The 15 sheets that contain arsenic in the table below are compared by their mean nearest-neighbour distance and band gap. Every entry is a calculated value, obtained with PBEsol as implemented in GPAW 26.7.0.

\begin{tabular}{lrr}
\hline
crystal & mean nearest-neighbour distance (Å) & band gap (eV) \\
\hline
Bi3Sb2AsTe6Se3 & 2.89 & 0.718 \\
Sb2As2Te5Se & 2.82 & 0.306 \\
Sb3AsTe3Se3 & 2.80 & 0.421 \\
Sb2As2Te3Se3 & 2.75 & 0.380 \\
NbAsTe4 & 2.71 & 0.000 \\
GaIn2As3Te3Se6 & 2.68 & 0.503 \\
PdPtAsI & 2.54 & 0.000 \\
RhIr3As4I4 & 2.54 & 0.000 \\
NbVAs2Br2 & 2.52 & 0.000 \\
Si6As5P & 2.34 & 1.396 \\
Sb2AsPSe8 & 2.33 & 0.279 \\
Mn2AsPS6 & 2.19 & 0.204 \\
Sb2AsPS8 & 2.17 & 0.743 \\
AsPTeC2 & 1.99 & 0.000 \\
Sb2AsPO8 & 1.69 & 3.427 \\
\hline
\end{tabular}

Knowing the mean nearest-neighbour distance of one of these crystals says little about its band gap.